The table below lists the formation energy, density and mean nearest-neighbour distance of 14 crystals that contain tin, all calculated with r2SCAN-L in VASP.

```json
[
  {"crystal": "CaSnF6", "structure": "Fm-3m", "formation energy (eV/atom)": -3.1608, "density (g/cm³)": 3.020, "mean nearest-neighbour distance (Å)": 2.01},
  {"crystal": "HfZn2SnO6", "structure": "R3", "formation energy (eV/atom)": -2.2134, "density (g/cm³)": 7.505, "mean nearest-neighbour distance (Å)": 2.04},
  {"crystal": "ZnSnO3", "structure": "R-3", "formation energy (eV/atom)": -1.6748, "density (g/cm³)": 6.658, "mean nearest-neighbour distance (Å)": 2.04},
  {"crystal": "Ti6AlSnC2", "structure": "Fm-3m", "formation energy (eV/atom)": -0.6372, "density (g/cm³)": 5.122, "mean nearest-neighbour distance (Å)": 2.27},
  {"crystal": "GeSnP2", "structure": "I-42d", "formation energy (eV/atom)": 0.1650, "density (g/cm³)": 4.598, "mean nearest-neighbour distance (Å)": 2.46},
  {"crystal": "Ga2CdSnAs4", "structure": "I-42m", "formation energy (eV/atom)": -0.2749, "density (g/cm³)": 5.408, "mean nearest-neighbour distance (Å)": 2.53},
  {"crystal": "SrCaNi8Sn4", "structure": "I422", "formation energy (eV/atom)": -0.3072, "density (g/cm³)": 7.550, "mean nearest-neighbour distance (Å)": 2.61},
  {"crystal": "CaCu2Sn2", "structure": "C2/m", "formation energy (eV/atom)": -0.3092, "density (g/cm³)": 6.302, "mean nearest-neighbour distance (Å)": 2.68},
  {"crystal": "NiCuPdSn", "structure": "Pmmm", "formation energy (eV/atom)": -0.1775, "density (g/cm³)": 9.955, "mean nearest-neighbour distance (Å)": 2.68},
  {"crystal": "IrSn", "structure": "P6/mmm", "formation energy (eV/atom)": -0.1704, "density (g/cm³)": 12.780, "mean nearest-neighbour distance (Å)": 2.75},
  {"crystal": "Rh7Sn", "structure": "Fm-3m", "formation energy (eV/atom)": -0.1248, "density (g/cm³)": 11.858, "mean nearest-neighbour distance (Å)": 2.75},
  {"crystal": "Pt7Sn", "structure": "Fm-3m", "formation energy (eV/atom)": -0.1769, "density (g/cm³)": 19.012, "mean nearest-neighbour distance (Å)": 2.84},
  {"crystal": "AuSn", "structure": "NiAs type", "formation energy (eV/atom)": -0.0997, "density (g/cm³)": 11.064, "mean nearest-neighbour distance (Å)": 2.87},
  {"crystal": "Ag3Sn", "structure": "Pmmn", "formation energy (eV/atom)": 0.0201, "density (g/cm³)": 9.514, "mean nearest-neighbour distance (Å)": 2.98}
]
```

Pt7Sn has the highest density in the table, 19.012 g/cm³, while CaSnF6 has the lowest, 3.020 g/cm³. Crystals with a larger mean nearest-neighbour distance mostly have a higher density as well.

With a mean nearest-neighbour distance of 2.98 Å, Ag3Sn outranks IrSn at 2.75 Å. Its density, however, comes out lower: 9.514 g/cm³ for Ag3Sn against 12.780 g/cm³ for IrSn. A further counterexample comes from Ga2CdSnAs4 and HfZn2SnO6. Ga2CdSnAs4 carries the larger mean nearest-neighbour distance (2.53 Å against 2.04 Å), and still its density comes out lower, at 5.408 g/cm³ compared with 7.505 g/cm³ for HfZn2SnO6. Split the table in two: 3 crystals contain calcium and average a density of 5.624 g/cm³, and the remaining ones average 9.407 g/cm³. The mean nearest-neighbour distance barely separates Pt7Sn (2.84 Å) from AuSn (2.87 Å). The density does, with 19.012 g/cm³ against 11.064 g/cm³.